For 14 crystals of space group P-3m1, the densities were calculated with PBE using VASP 6.6.1 and are given below. The column with the mean atomic mass follows from the formula alone.

| crystal | mean atomic mass (u) | density (g/cm³) |
|---|---|---|
| RbZrO2 | 52.2 | 5.5 |
| Mg4S | 25.9 | 1.9 |
| Lu2SiF2 | 83.2 | 7.6 |
| AgCl | 71.7 | 5.4 |
| Tl3I2 | 173.4 | 6.4 |
| BaNa2MnP2O8 | 30.6 | 3.9 |
| Si2Br3 | 59.2 | 2.8 |
| Li2F3 | 14.2 | 2.4 |
| Pb3F2 | 131.9 | 8.9 |
| CaB2H2 | 12.7 | 2.5 |
| AlIn3N2 | 66.6 | 6.3 |
| Ta2B2O | 79.9 | 12.5 |
| Pd3RuTe2 | 112.6 | 10.4 |
| Hf3SnS8 | 75.9 | 4.9 |

As a tendency, the mean atomic mass is higher for the crystals with a higher density. The tendency fails for Ta2B2O and Tl3I2. Although Ta2B2O has the higher density, 12.5 g/cm³ against 6.4 g/cm³, its mean atomic mass of 79.9 u is lower than the 173.4 u of Tl3I2. Because its volume per atom of 45.0 Å³ exceeds the 10.7 Å³ of Ta2B2O, Tl3I2 has the lower density, although its atoms are heavier on average. Volumes from PBE tend to be slightly larger than measured ones, which makes the densities slightly too low.